Table of distance to the site's neighbours, substitution energy and change in volume per atom for boron-doped crystals that contain carbon

I ran PET-OMat-S calculations in UPET on 9 boron-doped crystals that contain carbon to get their distance to the site's neighbours, substitution energy and change in volume per atom. The table gives the results.

| crystal | crystal structure | defect | mean distance to neighbours (Å) | substitution energy (eV) | change in volume (%) |
|---|---|---|---|---|---|
| SiC | Imm2 | B-doped, +2.25% biaxial strain in the (110) plane, cell of 32 atoms | 1.964 | 1.79 | 0.633 |
| TiAl2Mo3C2 | P3m1 | B-doped, cell of 32 atoms | 2.149 | 0.57 | 0.626 |
| TiNbC2 | R-3m | B-doped, cell of 28 atoms | 2.248 | 0.36 | 0.612 |
| CdCN2 | R-3m | B-doped, cell of 64 atoms | 1.343 | -0.03 | 0.292 |
| Si7C | P-43m | B-doped, cell of 32 atoms | 2.095 | -0.73 | 1.078 |
| Na2MgC2O6 | R-3 | B-doped, cell of 44 atoms | 1.379 | -1.08 | 1.165 |
| Ge3C | P3m1 | B-doped, cell of 36 atoms | 2.150 | -1.66 | -0.200 |
| Si5C3 | P-43m | B-doped, cell of 32 atoms | 1.937 | -1.68 | -3.425 |
| CN | Pnnm | B-doped, cell of 32 atoms | 1.531 | -2.71 | 0.863 |

The largest change in volume per atom here belongs to B-doped Na2MgC2O6, at 1.165 %. At the other end is B-doped Si5C3, with -3.425 %. The distance to the site's neighbours and the change in volume per atom appear unrelated here. I note that B-doped SiC and B-doped Si5C3 share nearly the same distance to the site's neighbours (1.964 Å, 1.937 Å) but differ clearly in change in volume per atom (0.633 %, -3.425 %). I treat the defects as neutral and give their energies for atoms exchanged with the pure elements.